Computed minimum optical phonon frequency and formation energy for crystals of space group P3m1

The table lists 10 crystals of space group P3m1 with their minimum optical phonon frequency and formation energy. All values were calculated with MACE-MPA-0+D3(BJ) in MACE.

| crystal | min. optical phonon at Γ (cm⁻¹) | formation energy (eV/atom) |
|---|---|---|
| GaInS2 | 23.0 | −0.64 |
| LaYS3 | 74.2 | −2.20 |
| Zn3Hg3SeS5 | 17.5 | −0.48 |
| CuSbPI | 15.0 | −0.08 |
| YInO3 | 111.0 | −2.69 |
| BiSbTe2 | 21.4 | −0.16 |
| AlAgS2 | 41.9 | −0.79 |
| WMoTe2Se2 | 18.9 | −0.39 |
| CuSbPBr | 44.5 | −0.17 |
| ZrSiC2 | −69.0 | 0.03 |

- At the top of the range in formation energy is ZrSiC2, with 0.03 eV/atom. At the bottom is YInO3, with −2.69 eV/atom.
- In general, a higher minimum optical phonon frequency goes with a lower formation energy.
- Compare BiSbTe2 with Zn3Hg3SeS5. The minimum optical phonon frequency is 21.4 cm⁻¹ for BiSbTe2 and 17.5 cm⁻¹ for Zn3Hg3SeS5. The formation energy is −0.16 eV/atom for BiSbTe2 and −0.48 eV/atom for Zn3Hg3SeS5, so it is higher for the crystal with the higher minimum optical phonon frequency.
- Of the crystals in the table, 3 contain antimony. They average −0.14 eV/atom in formation energy. The remaining crystals average −1.02 eV/atom.

The phonon table lists imaginary frequencies as negative numbers. Such a frequency shows that the structure is not stable in this form.